The band gaps of crystals that contain niobium as calculated

For 8 crystals that contain niobium, the following table gives the band gaps. These values come from calculations with revPBE, carried out in Quantum ESPRESSO. Before these calculations, the crystal structures had been relaxed with a different method, namely PBE. Unlike the other columns, the mean atomic mass is not computed from the calculations. It is fixed by the formula alone.

| crystal | structure | band gap (eV) | mean atomic mass (u) |
|---|---|---|---|
| TaNb3C2N2 | Pmm2 | 0.00 | 64.0 |
| CaNbFePbO6 | F-43m | 0.00 | 49.2 |
| TaNb3C4 | P-6m2 | 0.00 | 63.5 |
| TiNbC2 | R-3m | 0.00 | 41.2 |
| ScNbO4 | P-4m2 | 1.94 | 33.6 |
| NbAlO4 | P-4m2 | 2.22 | 30.6 |
| NbAlO4 | I4_1/a | 2.97 | 30.6 |
| NaNbO3 | R-3 | 4.12 | 32.8 |

As a tendency, the crystals whose band gap is larger show a lower mean atomic mass, even if a few do not fit. A counterexample is provided by NaNbO3, whose band gap of 4.12 eV is larger than the 2.22 eV of NbAlO4 (P-4m2), while its mean atomic mass (32.8 u) is nevertheless higher than the 30.6 u of NbAlO4 (P-4m2).